### Table of substitution energy, change in volume per atom and distance to the site's neighbours for antimony-doped crystals

Calculations with PET-OMat-S in UPET gave the substitution energy, change in volume per atom and distance to the site's neighbours of 15 antimony-doped crystals, which are collected in the table below.

| crystal | crystal structure | defect | substitution energy (eV) | change in volume (%) | mean distance to neighbours (Å) |
|---|---|---|---|---|---|
| MgZnO2 | P4/mmm | Sb-doped, cell of 32 atoms | 6.455 | 5.777 | 2.3170 |
| MgF2 | rutile | Sb-doped, +1.5% biaxial strain in the (001) plane, cell of 24 atoms | 7.062 | 5.337 | 2.3326 |
| Zn2SiO4 | I-42d | Sb-doped, cell of 28 atoms | 5.820 | 5.208 | 1.9932 |
| Pt4SiGe | C2/m | Sb-doped, cell of 24 atoms | 1.759 | 3.392 | 2.6638 |
| ZrHfTi2Si8 | Cm | Sb-doped, cell of 24 atoms | 1.554 | 3.162 | 2.7079 |
| Si3SnO8 | P2/m | Sb-doped, cell of 48 atoms | 4.528 | 2.503 | 1.9880 |
| SiGe | Pnma | Sb-doped, cell of 32 atoms | 0.676 | 1.551 | 2.6258 |
| NbN | WC type | Sb-doped, cell of 36 atoms | 5.474 | 1.529 | 2.4041 |
| InAs | zinc blende | Sb-doped, cell of 32 atoms | 1.328 | 1.240 | 2.7682 |
| Cu2GeSe2S | Imm2 | Sb-doped, cell of 30 atoms | 0.287 | 1.229 | 2.6703 |
| Nb | bcc | Sb-doped, cell of 54 atoms | -0.822 | 0.320 | 2.9422 |
| Si6GeSn5 | P3m1 | Sb-doped, cell of 36 atoms | 0.441 | 0.319 | 2.7111 |
| CsBi2 | cubic Laves | Sb-doped, cell of 24 atoms | 0.030 | -0.029 | 3.4333 |
| ZnSnO3 | R-3 | Sb-doped, cell of 40 atoms | 0.882 | -0.031 | 2.0382 |
| HfNiSn | half-Heusler | Sb-doped, cell of 24 atoms | -0.143 | -0.124 | 2.6305 |

The table showed a tendency for the substitution energy to be lower in crystals where the distance to the site's neighbours was larger. Compared with Sb-doped HfNiSn, Sb-doped InAs had a larger distance to the site's neighbours, 2.7682 Å against 2.6305 Å, and yet a higher substitution energy, 1.328 eV against -0.143 eV, contrary to the tendency.